Here we compare 9 crystals of space group Cm. For each, the table gives the transverse speed of sound, effective electron mass and effective hole mass. These were calculated with PBEsol, using the unnamed code.

```
crystal       transverse speed of sound (km/s)  electron mass (mₑ)  hole mass (mₑ)
NbVMn2O7                                  2.77               2.014             1.2
Sc3AlBN5                                  4.93               0.538             0.6
Si8SnC3                                   5.05               0.291             0.3
Si9Ge2Sn                                  4.06               0.265             0.2
CdCu2SiSeS3                               2.49               0.146             0.4
Zn2AlAgSe3S                               2.22               0.123             0.3
Na2Mg2SbP                                 2.37               0.103             0.4
Al3In3SbAs4P                              2.58               0.069             0.2
Zn3HgSe4                                  1.93               0.053             0.1
```

Crystals with a larger effective electron mass mostly have a higher transverse speed of sound as well. This is a tendency, not a strict rule. One exception is NbVMn2O7 against Si8SnC3. NbVMn2O7 has the larger effective electron mass (2.014 mₑ against 0.291 mₑ). Yet its transverse speed of sound is lower: 2.77 km/s against 5.05 km/s. These results do not tell us which crystals can be made. Some of the crystals exist only on paper.